Calculated density of states near the Fermi level, volume per atom and density for crystals that contain tin

Using VASP with revPBE+D3(BJ), we calculated the density of states near the Fermi level, volume per atom and density of 7 crystals that contain tin. The table summarises these values.

```
crystal	structure	DOS within 0.2 eV of the Fermi level (states/eV per atom)	volume per atom (Å³)	density (g/cm³)
SnC	Pnnm	0.100	16.353	6.64
MgInAgSn	F-43m	0.366	21.878	6.94
MgZnAgSn	F-43m	0.455	18.816	6.98
MgCdAgSn	F-43m	0.466	20.680	7.29
MgAgHgSn	F-43m	0.481	20.775	9.02
SnPbBi2	R3m	0.555	31.776	9.72
MgAgAuSn	F-43m	0.294	18.570	10.01
```

Among these crystals, SnPbBi2 has the highest density of states near the Fermi level, at 0.555 states/eV per atom, and SnC the lowest density of states near the Fermi level, at 0.100 states/eV per atom. Crystals with a larger volume per atom mostly have a higher density of states near the Fermi level as well, although this is a tendency rather than a strict rule. Not every pair follows this. Although MgInAgSn has a larger volume per atom than MgCdAgSn (21.878 Å³ against 20.680 Å³), its density of states near the Fermi level is lower (0.366 states/eV per atom against 0.466 states/eV per atom).